Calculated density of states near the Fermi level and Fermi velocity of crystals that contain tantalum

The values of density of states near the Fermi level and Fermi velocity in this table are calculated, not measured. They come from PBEsol runs in VASP 6.6.1 for 6 crystals that contain tantalum. Structures were relaxed beforehand with PBE. The mean atomic mass is not a calculated result. It follows from the formula.

```
crystal	DOS within 0.2 eV of the Fermi level (states/eV per atom)	mean atomic mass (u)	mean Fermi velocity (×10⁵ m/s)
TaGeSnC (Pmm2)	0.57	96	4.614
TaAl (R-3m)	0.64	104	4.734
TaNb3 (Fm-3m)	1.44	115	5.280
Ta2C (CdI2 type)	0.24	125	4.387
TaMo (Cmmm)	0.72	138	6.498
TaWMo (P3m1)	0.47	154	7.260
```

In this table, the mean atomic mass tends to be higher where the Fermi velocity is higher. TaAl and Ta2C do not fit the tendency. The Fermi velocity is 4.734 ×10⁵ m/s for TaAl and 4.387 ×10⁵ m/s for Ta2C. The mean atomic mass is 104 u for TaAl and 125 u for Ta2C, so the mean atomic mass of TaAl is lower.